Calculations with r2SCAN in the unnamed plane-wave code gave the density of states near the Fermi level and work function shown here for 12 films with (001) faces. Lattice parameters and atomic positions come from an earlier relaxation with PBE.

\begin{tabular}{lrrrr}
\hline
crystal & crystal structure & film & DOS within 0.2 eV of the Fermi level (states/eV per atom) & work function (eV) \\
\hline
VO2(001) & rutile & 5.7 Å & 0.4 & 5.177 \\
TaTeS(001) & F-43m & 16.0 Å & 0.5 & 4.773 \\
Pd2SiGe(001) & P2\_1 & 16.1 Å & 0.3 & 4.716 \\
Fe2Ni(001) & I4/mmm & 16.6 Å & 0.7 & 4.702 \\
NiPdSi2(001) & P2\_1/m & 11.9 Å & 0.4 & 4.644 \\
AlCu3(001) & Pmmn & 9.1 Å & 0.3 & 4.577 \\
AlCu(001) & C2/m & 21.6 Å & 0.3 & 4.493 \\
SrRuO3(001) & Pnma & 11.2 Å & 0.2 & 4.302 \\
Al6Co(001) & – & 13 Å, Al at the surface & 0.4 & 4.070 \\
TiSe(001) & – & 9 Å, Se at the surface & 1.0 & 3.949 \\
Fe(001) & bcc & 4.3 Å & 1.0 & 3.713 \\
ZrHfN2(001) & Pmmn & 16.5 Å & 0.3 & 3.647 \\
\hline
\end{tabular}

The work function is largest for VO2(001) (5.177 eV) and smallest for ZrHfN2(001) (3.647 eV). In this set, the work function shows no clear dependence on the density of states near the Fermi level.